Defect formation energy and density of states near the Fermi level of point defects in crystals that contain oxygen

Below are 10 point defects in crystals that contain oxygen. For each, defect formation energy and density of states near the Fermi level were computed with LDA in Quantum ESPRESSO.

```
crystal   crystal structure                                                                 defect  defect formation energy (eV)  DOS within 0.4 eV of the Fermi level (states/eV per atom)
Y2Ru2O7               Fd-3m                              O vacancy (next to 4 Y), cell of 43 atoms                           6.5                                                        0.7
SrRuO3                 Cmcm                              O vacancy (4-fold site), cell of 29 atoms                           4.6                                                        0.6
VO2                P4_2/mnm                                            O vacancy, cell of 23 atoms                           4.3                                                        0.6
Hf2TiWO8               Cmmm                    O vacancy (next to 2 Hf and 1 Ti), cell of 23 atoms                           7.2                                                        0.5
RhIr3O8                Cmmm                             Ir vacancy (site 2 of 2), cell of 23 atoms                           4.2                                                        0.5
NbO                   Pm-3m                                       H interstitial, cell of 25 atoms                          -0.7                                                        0.4
NbWO4                  Cmmm                                            W vacancy, cell of 23 atoms                           1.8                                                        0.3
BaNbO3             P6_3/mmc                                       H interstitial, cell of 31 atoms                           0.9                                                        0.2
LiInO                  Cmmm  In vacancy, −0.8% biaxial strain in the (110) plane, cell of 23 atoms                           0.8                                                        0.1
Bi2TeO2              I4/mmm                                    Te-on-Bi antisite, cell of 25 atoms                           1.8                                                        0.1
```

Crystals with a higher defect formation energy tend to have a higher density of states near the Fermi level. The Te-on-Bi antisite in Bi2TeO2 and the H interstitial in NbO go against this. The Te-on-Bi antisite in Bi2TeO2 has the higher defect formation energy (1.8 eV against -0.7 eV) but the lower density of states near the Fermi level (0.1 states/eV per atom against 0.4 states/eV per atom). The O vacancy in Hf2TiWO8 and the O vacancy in SrRuO3 are another exception. The O vacancy in Hf2TiWO8 has the higher defect formation energy, 7.2 eV against 4.6 eV. Yet its density of states near the Fermi level is lower, 0.5 states/eV per atom against 0.6 states/eV per atom. Neutral defects only. Each energy assumes atoms are exchanged with the pure elements.